# Computed change in volume per atom and distance to the site's neighbours for point defects in crystals that contain germanium

Each row of the table is one of 14 point defects in crystals that contain germanium, and the columns give the change in volume per atom and distance to the site's neighbours. These values were obtained by calculation with PBEsol in GPAW 26.7.0.

| crystal | crystal structure | defect | change in volume (%) | mean distance to neighbours (Å) |
|---|---|---|---|---|
| Si2Ge | P-3m1 | C-doped, cell of 24 atoms | −5.1 | 2.06 |
| Si7Ge | R3 | P-doped, −1.5% biaxial strain in the (0001) plane, cell of 32 atoms | −0.2 | 2.34 |
| TiWGe2 | Pmm2 | 25% Ga | −0.1 | 2.80 |
| Hf2Ge | I4/mcm | 6.25% Zr | 0.2 | 3.19 |
| Si4Ge7Sn | P3m1 | P-doped, cell of 36 atoms | 0.3 | 2.43 |
| Si4GeSn3 | P-43m | 16.7% Sb | 0.5 | 2.63 |
| Ta2W2Si5Ge3 | Pm | 10% Al | 0.7 | 2.71 |
| Ge3TeSeS | P3m1 | In-doped, cell of 24 atoms | 0.8 | 2.85 |
| Si4Ge3C | Amm2 | Sb-doped, cell of 32 atoms | 1.6 | 2.51 |
| SiGe4Sn3 | P3m1 | 6.25% Sb | 1.7 | 2.69 |
| Si7Ge4SnC4 | P3m1 | 14.3% Ga | 2.1 | 2.09 |
| MoSiGe | I4mm | Sn-doped, cell of 27 atoms | 2.4 | 2.74 |
| SiGeN2O | Cc | Br-doped, cell of 30 atoms | 3.3 | 2.50 |
| GeO2 | rutile | 6.25% P | 7.7 | 2.19 |

Scanning the distance to the site's neighbours column, you will find the largest value for Hf2Ge with 6.25% Zr, at 3.19 Å, and the smallest for C-doped Si2Ge, at 2.06 Å. If you look for a link between distance to the site's neighbours and change in volume per atom here, you will not find a clear one.

If we take only the crystals that contain silicon, there are 10 of them, and their mean distance to the site's neighbours is 2.47 Å. The remaining ones come to 2.76 Å. Compare C-doped Si2Ge and Si7Ge4SnC4 with 14.3% Ga. Their distance to the site's neighbours is almost identical (2.06 Å and 2.09 Å), while their change in volume per atom differs clearly (−5.1 % and 2.1 %).